We calculated the maximum shift of a host atom, outward shift of the neighbours, defect formation energy and gap between filled and empty levels of 9 point defects in crystals that contain scandium with PBEsol in VASP, and the table summarizes the results.

| crystal | crystal structure | defect | max. shift of a host atom (Å) | mean outward shift of neighbours (Å) | defect formation energy (eV) | gap between filled and empty levels (eV) |
|---|---|---|---|---|---|---|
| Sc3AlIn2N6 | Cm | N vacancy (next to 2 Al, 1 In and 3 Sc), cell of 35 atoms | 0.5 | 0.043 | 2.958 | 0.000 |
| Sc3AlN4 | C2/m | Sc vacancy (site 2 of 3), cell of 47 atoms | 0.1 | 0.112 | 9.219 | 0.000 |
| Sc2GaN3 | P3m1 | Sc vacancy (site 1 of 4), cell of 35 atoms | 0.3 | 0.141 | 10.697 | 0.000 |
| Sc2GaInO6 | R3 | Ga vacancy, cell of 39 atoms | 0.3 | 0.237 | 9.469 | 0.022 |
| Sc3GaIn4N8 | P3m1 | In-on-Sc antisite (site 2 of 3), cell of 48 atoms | 0.1 | 0.072 | 3.685 | 0.802 |
| Sc2InN3 | C2/m | Sc-on-In antisite, cell of 24 atoms | 0.1 | -0.051 | -4.609 | 0.810 |
| ScInN2 | P3m1 | In-on-Sc antisite, cell of 36 atoms | 0.1 | 0.060 | 3.556 | 1.342 |
| ScZnInO4 | R3m | In-on-Sc antisite, +3% biaxial strain in the (0001) plane, cell of 28 atoms | 0.1 | 0.051 | 4.788 | 1.458 |
| Sc3In2N5 | C2/m | In-on-Sc antisite (site 2 of 2), cell of 30 atoms | 0.1 | 0.044 | 4.496 | 1.464 |

Of the crystals in the table, 3 contain gallium. Their mean gap between filled and empty levels is 0.275 eV, while the others average 0.846 eV. Crystals with a larger maximum shift of a host atom mostly have a smaller gap between filled and empty levels, though this is a tendency and not a strict rule. Compare the Ga vacancy in Sc2GaInO6 with the Sc vacancy in Sc3AlN4. Although the Ga vacancy in Sc2GaInO6 has the larger maximum shift of a host atom (0.3 Å versus 0.1 Å), its gap between filled and empty levels of 0.022 eV is larger than the 0.000 eV of the Sc vacancy in Sc3AlN4. We treat only neutral defects, and the defect energies assume that atoms are exchanged with the pure elements.